For each of 11 crystals with the rock-salt structure, the band gap and density were calculated with LDA using VASP and are given in the table below. LDA usually gives band gaps smaller than measured values. With LDA, volumes usually come out slightly below measured values, which makes densities slightly too high.

| crystal | band gap (eV) | density (g/cm³) |
|---|---|---|
| ZrS | 0.00 | 6.0 |
| BP | 0.00 | 3.6 |
| LiH | 2.53 | 0.9 |
| TlCl | 1.70 | 6.7 |
| CaZn | 0.00 | 3.3 |
| LiCl | 6.51 | 2.3 |
| NaCl | 5.08 | 2.4 |
| YSe | 0.00 | 6.2 |
| YSb | 0.00 | 6.3 |
| RbCl | 4.80 | 3.1 |
| KCl | 5.11 | 2.2 |

As a rule, the density is lower for the crystals whose band gap is larger. TlCl departs from the tendency relative to ZrS: a larger band gap (1.70 eV against 0.00 eV) with a higher density (6.7 g/cm³ against 6.0 g/cm³). Another deviation occurs between LiCl and LiH. The band gap is larger for LiCl (6.51 eV) than for LiH (2.53 eV), whereas the density is higher for LiCl (2.3 g/cm³) than for LiH (0.9 g/cm³). The series LiCl 6.51 eV, NaCl 5.08 eV, KCl 5.11 eV, RbCl 4.80 eV replaces one element by the next one down its group. The band gap does not change monotonically. For the 5 crystals that contain chlorine, the mean band gap is 4.64 eV, compared with 0.42 eV for the others.